Below are substitution energy and change in volume per atom for 10 tin-doped crystals that contain arsenic. All numbers come from PBEsol calculations run in GPAW 26.7.0.

\begin{tabular}{lrrrr}
\hline
crystal & crystal structure & defect & substitution energy (eV) & change in volume (\%) \\
\hline
Ga3AlAs4 & P-43m & Sn-doped, cell of 32 atoms & 1.3 & 2.329 \\
RuAs2 & Pnnm & Sn-doped, cell of 24 atoms & 1.2 & 1.802 \\
GaBAs2 & R3m & Sn-doped, cell of 28 atoms & 1.6 & 1.791 \\
Al4As3P & Amm2 & Sn-doped, cell of 32 atoms & 2.4 & 1.671 \\
ZrTiAs2 & P-6m2 & Sn-doped, cell of 32 atoms & 1.8 & 1.306 \\
AlGa2In2As5 & R3m & Sn-doped, cell of 30 atoms & 0.7 & 0.804 \\
AlInAsP & R3m & Sn-doped, cell of 28 atoms & 1.1 & 0.462 \\
Al3In3AsP5 & P3m1 & Sn-doped, cell of 48 atoms & 0.9 & 0.251 \\
Ga3SbAs2 & P3m1 & Sn-doped, cell of 24 atoms & 0.5 & -0.181 \\
Ga2InSb2As & P3m1 & Sn-doped, cell of 24 atoms & 0.4 & -0.382 \\
\hline
\end{tabular}

The change in volume per atom mostly follows the substitution energy: the higher the one, the larger the other, with some exceptions. Compare Sn-doped Al4As3P with Sn-doped Ga3AlAs4. The substitution energy of Sn-doped Al4As3P is 2.4 eV, that of Sn-doped Ga3AlAs4 1.3 eV, and yet the change in volume per atom of Sn-doped Al4As3P (1.671 %) is smaller than that of Sn-doped Ga3AlAs4 (2.329 %). The change in volume per atom ranges from -0.382 % for Sn-doped Ga2InSb2As to 2.329 % for Sn-doped Ga3AlAs4. Energies below refer to neutral defects and to atoms exchanged with the pure elements.